## Comparison of crystals that contain nickel by maximum atomic spin moment and volume per atom

Calculated values of maximum atomic spin moment and volume per atom for 10 crystals that contain nickel are collected in the table. All calculations used PBE and were run in VASP.

| crystal | structure | max. spin moment of an atom (μB) | volume per atom (Å³) |
|---|---|---|---|
| LaNiIrAs2 | P3_221 | 0.0 | 20.0 |
| KNi3Sn3 | Pmmn | 0.0 | 19.7 |
| Fe2CoNi | P-6m2 | 2.4 | 11.3 |
| Fe2NiPt3 | P2/m | 3.0 | 13.8 |
| FeNiP4 | P4/mmm | 0.0 | 13.4 |
| Sc2NiIr5B2 | P4/mbm | 0.5 | 13.3 |
| V2Ga2FeNi3 | Pn-3m | 1.5 | 12.2 |
| HfNiAs | Pnma | 0.0 | 15.2 |
| Ni3Rh5 | Cmm2 | 0.4 | 13.0 |
| CoNiPt | P2/m | 1.9 | 12.7 |

The volume per atom broadly decreases as the maximum atomic spin moment increases across the table. Compared with V2Ga2FeNi3, Fe2NiPt3 has a larger maximum atomic spin moment (3.0 μB against 1.5 μB) but a larger volume per atom (13.8 Å³ against 12.2 Å³), contrary to the trend. A mean maximum atomic spin moment of 1.7 μB is found for the 4 crystals that contain iron, compared with 0.5 μB for all others.